### Table of Debye temperature and elastic constant C12 for crystals that contain nitrogen

The table lists the Debye temperature and elastic constant C12 of 21 crystals that contain nitrogen, calculated with MACE-MPA-0+D3(BJ) in MACE.

| crystal | elastic Debye temperature (K) | C12 (GPa) |
|---|---|---|
| SiC5N8 (R-3m) | 1142.0 | 379.9 |
| AlBN2 (P3m1) | 1034.5 | 148.7 |
| AlSiCN (P3m1) | 969.7 | 145.2 |
| AlN (zinc blende) | 913.5 | 165.5 |
| Sc4GaN5 (R-3m) | 813.3 | 123.5 |
| YSc2Al2N5 (R3m) | 798.5 | 139.4 |
| Sc2Al2InN5 (R3m) | 762.7 | 149.9 |
| Mg2SiGeN4 (I-4) | 723.2 | 112.5 |
| Al3BP2N2 (P-4m2) | 698.2 | 58.5 |
| YSc2InN4 (R3m) | 653.5 | 109.7 |
| Al2AsCNO (R-3m) | 605.1 | 144.2 |
| ScGa5N6 (R3) | 565.5 | 121.4 |
| Al4AsN3 (P-43m) | 527.8 | 135.5 |
| Sr3Si6N2O12 (P-3) | 468.4 | 64.4 |
| Cd2SiGeN4 (I-4) | 457.1 | 137.1 |
| BaSr2Si6N2O12 (P-3) | 436.0 | 55.4 |
| Al4As2PN (I-4) | 429.9 | 92.6 |
| NaN3 (R-3m) | 398.7 | 13.7 |
| B6Sb5N (P31m) | 370.0 | 82.1 |
| YAlN2 (P-4m2) | 343.4 | 94.1 |
| Zr3Si3N8 (P-6) | 279.1 | 115.2 |

SiC5N8 has the highest elastic constant C12 (379.9 GPa) and NaN3 the lowest elastic constant C12 (13.7 GPa). In most cases, the higher the Debye temperature, the higher the elastic constant C12. The trend does not hold for Al3BP2N2 and Zr3Si3N8, among others: Al3BP2N2 has the higher Debye temperature of the two (698.2 K against 279.1 K) but a lower elastic constant C12 (58.5 GPa against 115.2 GPa).